Calculated with optPBE-vdW in VASP 6.6.1, the volume per atom, maximum zone-centre phonon frequency without LO shift, density and minimum optical phonon frequency of 6 crystals of space group P-3m1 are collected in the table below.

| crystal | volume per atom (Å³) | max. phonon at Γ, no LO shift (cm⁻¹) | density (g/cm³) | min. optical phonon at Γ (cm⁻¹) |
|---|---|---|---|---|
| Pb3Te2Se | 34.0 | 125 | 7.8 | 24.23 |
| Sn3Te2Se | 31.8 | 134 | 6.0 | −38.59 |
| Al3Ru2 | 15.7 | 354 | 6.0 | 146.31 |
| Al3Pd2 | 16.4 | 320 | 6.0 | 132.06 |
| Al3Ni2 | 14.0 | 361 | 4.7 | 187.99 |
| Al3Cu2 | 15.1 | 329 | 4.6 | 106.92 |

The maximum zone-centre phonon frequency without LO shift and the volume per atom tend to move in opposite directions: crystals with a higher maximum zone-centre phonon frequency without LO shift mostly show a smaller volume per atom. With a maximum zone-centre phonon frequency without LO shift of 354 cm⁻¹, Al3Ru2 exceeds Al3Cu2 (329 cm⁻¹) in this respect, yet the volume per atom of Al3Ru2, 15.7 Å³, is larger than that of Al3Cu2, 15.1 Å³. The maximum zone-centre phonon frequency without LO shift ranges from 125 cm⁻¹ for Pb3Te2Se to 361 cm⁻¹ for Al3Ni2. In the table below, a negative frequency denotes an imaginary phonon frequency. Such a value means that the structure is not stable in this form.